Maximum zone-centre phonon frequency without LO shift and lattice parameter a calculated for crystals of space group I4/mmm that contain oxygen

Using the chgnet package, we computed the maximum zone-centre phonon frequency without LO shift and lattice parameter a of 12 crystals of space group I4/mmm that contain oxygen at the CHGNet 0.3.0 level. The results are listed in the table.

| crystal | max. phonon at Γ, no LO shift (cm⁻¹) | a (Å) |
|---|---|---|
| K2La2V3O10 | 811.5 | 3.947 |
| Ba2Fe2H2Se2O | 747.7 | 4.206 |
| Bi2TeO2 | 326.3 | 3.987 |
| Sr2SnO4 | 613.0 | 4.114 |
| Bi2SeO2 | 378.0 | 3.911 |
| Bi2SO2 | 405.6 | 3.851 |
| Sr2ZrO4 | 544.2 | 4.184 |
| Ba2SnO4 | 511.8 | 4.223 |
| Ba2Fe2Se2Cl2O | 252.0 | 4.425 |
| K2La2Hf3O10 | 742.5 | 4.069 |
| Sr2TiO4 | 522.2 | 3.928 |
| K2La2Zr3O10 | 731.5 | 4.117 |

We find no evident connection between the maximum zone-centre phonon frequency without LO shift and the lattice parameter a for this set of crystals. With a lattice parameter a of 4.425 Å, Ba2Fe2Se2Cl2O stands at the upper end of the range, while Bi2SO2, at 3.851 Å, marks the lower end. For the 3 crystals that contain barium, we obtain a mean lattice parameter a of 4.285 Å, while the rest average 4.012 Å.